## Computed electron affinity and minimum direct gap for a set of films with (11-20) faces that contain bromine

This section reports the electron affinity and minimum direct gap of 6 films with (11-20) faces that contain bromine. The values were calculated with VASP, using r2SCAN.

```
crystal,crystal structure,film,electron affinity (eV),minimum direct gap (eV)
Cs3BrCl2(11-20),P-3m1,9.9 Å,0.88,4.61
KBrO3(11-20),R3m,5.9 Å,2.00,4.96
Ca2BrN(11-20),R-3m,5.5 Å,2.05,0.95
RbPb2AsBr2(11-20),P-6m2,4.3 Å,2.88,1.72
KSn2AsBr2(11-20),P-6m2,6.3 Å,4.13,0.44
Sn2SbBr(11-20),P-6m2,4.3 Å,4.16,0.56
```

Of the crystals listed, Sn2SbBr(11-20) has the largest electron affinity, 4.16 eV, and Cs3BrCl2(11-20) has the smallest electron affinity, 0.88 eV. When the crystals are compared in pairs, the one with the larger minimum direct gap usually has the smaller electron affinity. Compare KBrO3(11-20) and Cs3BrCl2(11-20): the minimum direct gap is larger for KBrO3(11-20) (4.96 eV against 4.61 eV), whereas the electron affinity of KBrO3(11-20) is larger (2.00 eV against 0.88 eV). This does not follow the tendency.